**Surface energy and electron affinity for films with (001) faces**

Below you will find 11 films with (001) faces. Their surface energy and electron affinity were computed with PBEsol in VASP 6.6.1.

```
crystal         crystal structure    film  surface energy (J/m²)  electron affinity (eV)
LiAgF4(001)                P2_1/c   8.1 Å                  0.196                     7.7
CsSrBr3(001)                 Pnma   8.1 Å                  0.206                     2.2
NaLiV2O6(001)                C2/c   8.0 Å                  0.365                     4.4
GeTe(001)               rock salt   6.4 Å                  0.447                     4.3
MgGeO2(001)                  Pnma   5.0 Å                  0.498                     3.0
Li9BiSb2(001)                Immm  13.9 Å                  0.596                     2.9
ZnO(001)                rock salt  12.8 Å                  0.756                     4.4
Na2CdSnS4(001)              I-42m  16.4 Å                  0.770                     5.6
In2O3(001)                   C2/m   6.6 Å                  0.816                     5.8
RuTe2(001)                   Pa-3  12.8 Å                  1.041                     4.6
TaAlO4(001)                  P2/c   4.9 Å                  1.458                     4.1
```

Among these crystals, TaAlO4(001) has the highest surface energy (1.458 J/m²) and LiAgF4(001) the lowest (0.196 J/m²). Sorting by electron affinity does not bring any clear order into surface energy for this set. Taking only the 3 crystals that contain lithium, the mean surface energy comes to 0.386 J/m². The rest of the table gives 0.749 J/m².